Density of states near the Fermi level and maximum shift of a host atom for palladium vacancies, as calculated

The following table holds 6 palladium vacancies. For each of them the density of states near the Fermi level and maximum shift of a host atom were calculated with r2SCAN, and the program used was VASP.

| crystal | crystal structure | defect | DOS within 0.4 eV of the Fermi level (states/eV per atom) | max. shift of a host atom (Å) |
|---|---|---|---|---|
| Pd6Si2Ge | P-62m | Pd vacancy (11-fold site), cell of 26 atoms | 0.220 | 0.16 |
| CdPd5As | P4/mmm | Pd vacancy (12-fold site), cell of 27 atoms | 0.341 | 0.06 |
| Zn3Pd | P-6m2 | Pd vacancy, cell of 35 atoms | 0.346 | 0.09 |
| PdTe | NiAs type | Pd vacancy, cell of 31 atoms | 0.514 | 0.11 |
| Y3Pd4 | R-3 | Pd vacancy (site 1 of 3), cell of 27 atoms | 0.543 | 0.06 |
| Pd | P6_3/mmc | Pd vacancy (site 2 of 2), cell of 35 atoms | 1.739 | 0.05 |

If we compare two crystals, the one with the larger maximum shift of a host atom will in most cases have the lower density of states near the Fermi level. One exception: the Pd vacancy in PdTe has a larger maximum shift of a host atom than the Pd vacancy in CdPd5As (0.11 Å against 0.06 Å), while its density of states near the Fermi level is higher (0.514 states/eV per atom against 0.341 states/eV per atom).